## Calculated refractive index, static permittivity, birefringence and volume per atom of crystals of three elements

The table lists the refractive index, static permittivity, birefringence and volume per atom of 6 crystals of three elements, as calculated with PBEsol in VASP.

| crystal | long-wavelength refractive index | static relative permittivity | birefringence, extraordinary less ordinary index | volume per atom (Å³) |
|---|---|---|---|---|
| CaLiH3 (cubic perovskite) | 2.3 | 22.17 | 0.0000 | 9.160 |
| BeSiN2 (I-42d) | 2.1 | 8.55 | 0.0093 | 8.340 |
| Y3GaO6 (R3) | 2.1 | 17.11 | -0.0619 | 12.942 |
| Mg2ZrO4 (I-42d) | 1.8 | 11.42 | -0.0394 | 13.530 |
| K2AgCl3 (P-3m1) | 1.7 | 7.16 | -0.0892 | 26.156 |
| Li2ZrF6 (P-31m) | 1.5 | 9.34 | 0.0107 | 11.009 |

- The largest volume per atom in the table belongs to K2AgCl3, at 26.156 Å³, and the smallest to BeSiN2, at 8.340 Å³.
- The table shows a tendency for the volume per atom to be smaller in crystals whose birefringence is higher.
- The tendency does not hold for every pair. For Mg2ZrO4, the birefringence is higher than for Y3GaO6 (-0.0394 and -0.0619), but the volume per atom is larger (13.530 Å³ and 12.942 Å³).